### Crystals of space group Pmma and their density of states near the Fermi level, density and volume per atom

This section treats 14 crystals of space group Pmma. The table gives their density of states near the Fermi level, density and volume per atom, each computed with PBEsol in GPAW.

<table>
<tr><th>crystal</th><th>DOS within 0.2 eV of the Fermi level (states/eV per atom)</th><th>density (g/cm³)</th><th>volume per atom (Å³)</th></tr>
<tr><td>Si3C</td><td>0.14</td><td>2.64</td><td>15.1</td></tr>
<tr><td>SiSn</td><td>0.14</td><td>4.59</td><td>26.6</td></tr>
<tr><td>Si3Sn</td><td>0.15</td><td>3.67</td><td>22.9</td></tr>
<tr><td>GeC</td><td>0.18</td><td>5.75</td><td>12.2</td></tr>
<tr><td>ZnCu</td><td>0.25</td><td>8.65</td><td>12.4</td></tr>
<tr><td>CdAu</td><td>0.29</td><td>14.10</td><td>18.2</td></tr>
<tr><td>AlMoN2</td><td>0.32</td><td>6.72</td><td>9.3</td></tr>
<tr><td>CuAuSn2</td><td>0.35</td><td>10.06</td><td>20.6</td></tr>
<tr><td>CuAgSn2</td><td>0.36</td><td>8.32</td><td>20.4</td></tr>
<tr><td>MgPb</td><td>0.42</td><td>7.66</td><td>25.1</td></tr>
<tr><td>ZrTiGe2</td><td>0.49</td><td>6.90</td><td>17.1</td></tr>
<tr><td>Te</td><td>0.53</td><td>6.85</td><td>30.9</td></tr>
<tr><td>CoW</td><td>0.84</td><td>15.84</td><td>12.7</td></tr>
<tr><td>CoPd</td><td>1.08</td><td>10.77</td><td>12.8</td></tr>
</table>

The table shows a general tendency for the density of states near the Fermi level to rise as the density rises. CdAu and Te depart from the trend. With a density of 14.10 g/cm³, CdAu exceeds Te (6.85 g/cm³), yet the density of states near the Fermi level of CdAu, 0.29 states/eV per atom, is lower than that of Te, 0.53 states/eV per atom. A mean density of states near the Fermi level of 0.14 states/eV per atom characterizes the 3 crystals that contain silicon, compared with 0.46 states/eV per atom for the others.